### Table of density and mean nearest-neighbour distance for crystals of space group R-3m

Data: density and mean nearest-neighbour distance of 11 crystals of space group R-3m, each value calculated in SevenNet 0.13.0 with SevenNet-0.

| crystal | density (g/cm³) | mean nearest-neighbour distance (Å) |
|---|---|---|
| VMoN2 | 7.6 | 2.09 |
| GaInN2 | 7.6 | 2.23 |
| ZrNbC2 | 7.1 | 2.29 |
| Mn3Fe2Co3 | 8.5 | 2.39 |
| SiGe | 3.8 | 2.39 |
| MnCuS2 | 5.0 | 2.47 |
| Co3Pd2 | 9.9 | 2.57 |
| Li3Zn2 | 3.3 | 2.59 |
| RhRu | 12.1 | 2.69 |
| NaBiS2 | 5.0 | 2.88 |
| CsTmS2 | 5.3 | 2.93 |

Highest value of density: RhRu, 12.1 g/cm³. Lowest value: Li3Zn2, 3.3 g/cm³. Between the density and the mean nearest-neighbour distance there is no clear relation in this data. For the 3 crystals that contain sulfur, the density averages 5.1 g/cm³, compared with 7.5 g/cm³ for all others.